## Distance to the site's neighbours and change in volume per atom for point defects in crystals that contain arsenic

For 11 point defects in crystals that contain arsenic I ran r2SCAN calculations in VASP. The table gives the resulting distance to the site's neighbours and change in volume per atom.

| crystal | crystal structure | defect | mean distance to neighbours (Å) | change in volume (%) |
|---|---|---|---|---|
| In4Sb3As | P-43m | 12.5% Sn | 2.837 | 1.6 |
| Ga3SbAs2 | P3m1 | 16.7% Sn | 2.816 | 5.4 |
| Al2AsP | P-4m2 | 25% Te | 2.702 | 2.7 |
| RbZn4As3 | P4/mmm | O-doped, cell of 32 atoms | 2.678 | -0.9 |
| TaNbAs2 | Imm2 | 11.1% Zr | 2.669 | 0.8 |
| Ta2Nb4AsP5 | Imm2 | 25% Zr | 2.637 | 2.8 |
| Al2In3Sb3As2 | R3m | Zn-doped, cell of 30 atoms | 2.621 | -1.0 |
| AlIn3SbAsP2 | Pm | 16.7% Zn | 2.512 | -3.7 |
| Al3SbAsP | P3m1 | 3.7% Si | 2.485 | -0.4 |
| PtAs2 | Pa-3 | Ir-doped, cell of 24 atoms | 2.471 | -0.3 |
| TaNbAsP | Pc | 25% O | 2.453 | -4.3 |

- The distance to the site's neighbours is largest for In4Sb3As with 12.5% Sn, with 2.837 Å, and smallest for TaNbAsP with 25% O, with 2.453 Å.
- Crystals with a larger change in volume per atom mostly have a larger distance to the site's neighbours too.
- One exception: Ir-doped PtAs2 has a larger change in volume per atom than Zn-doped Al2In3Sb3As2, -0.3 % against -1.0 %, but its distance to the site's neighbours is smaller, 2.471 Å against 2.621 Å.
- I split the table: 5 crystals contain phosphorus, with a mean distance to the site's neighbours of 2.558 Å. The rest have a mean of 2.682 Å.